Crystals of two elements: calculated volume per atom and density

Below are 10 crystals of two elements with their volume per atom and density, as calculated using UPET with PET-OMAD-S. The mean atomic mass is not a calculated result. It follows directly from the formula.

```
crystal           volume per atom (Å³)  mean atomic mass (u)  density (g/cm³)
PtPb4 (Ccce)                     27.16                 204.8           12.518
TaAu (CsCl type)                 17.33                 189.0           18.105
NbW3 (Fm-3m)                     16.10                 161.1           16.621
Ag2Au (Cmcm)                     16.74                 137.6           13.643
Ta4Ge3 (R3m)                     16.78                 134.5           13.312
PtS (P4_2/m)                     16.84                 113.6           11.199
SiGe2 (Imma)                     21.74                  57.8            4.414
FeSi2 (fluorite)                 12.69                  37.3            4.886
Si13Ge (R3m)                     20.20                  31.3            2.570
KNa (CsCl type)                  52.40                  31.0            0.984
```

The highest density in the table belongs to TaAu (18.105 g/cm³), the lowest to KNa (0.984 g/cm³). By and large, density increases along with mean atomic mass across these crystals. Against the tendency, PtPb4 shows a higher mean atomic mass than NbW3 (204.8 u vs. 161.1 u), while its density is lower (12.518 g/cm³ vs. 16.621 g/cm³). Why is PtPb4 less dense than NbW3 when its atoms are heavier? Each atom takes up more room, 27.16 Å³ against 16.10 Å³, and that accounts for it.